Computed shear modulus and minimum optical phonon frequency for crystals of three elements

The shear modulus and minimum optical phonon frequency of 14 crystals of three elements were computed with PET-OMAD-S in UPET 0.3.1. The table collects the results.

```
crystal,structure,shear modulus (GPa),min. optical phonon at Γ (cm⁻¹)
WSiGe,I4mm,152.99,183.7
Ta4WC5,C2/m,150.38,-52.6
Nb3Ru2N5,R-3m,120.38,68.5
TaWC,P3m1,119.96,112.6
LiW2O6,Fm-3m,114.59,-167.3
Ti2PtW,P4/mmm,70.60,120.3
Si9GeC2,Pm,66.84,90.7
CaRh2Ge2,I4/mmm,52.62,138.4
Al4AsP3,P-4m2,40.83,89.3
Zn6Se5S,Cm,28.95,54.3
HfSnN2,Ima2,28.51,60.9
Pb10SeS9,C2/m,24.95,23.5
CaAl2Ga2,P-3m1,16.93,106.8
NaInS2,I-42d,7.55,75.7
```

The highest shear modulus in the table is that of WSiGe, 152.99 GPa. The lowest is that of NaInS2, 7.55 GPa. No clear relation between the minimum optical phonon frequency and the shear modulus is apparent in these data. For the 5 crystals that contain tungsten, the mean shear modulus is 121.70 GPa, against 43.06 GPa for the rest.

The table lists imaginary frequencies as negative numbers. Where one appears, the structure is unstable as given.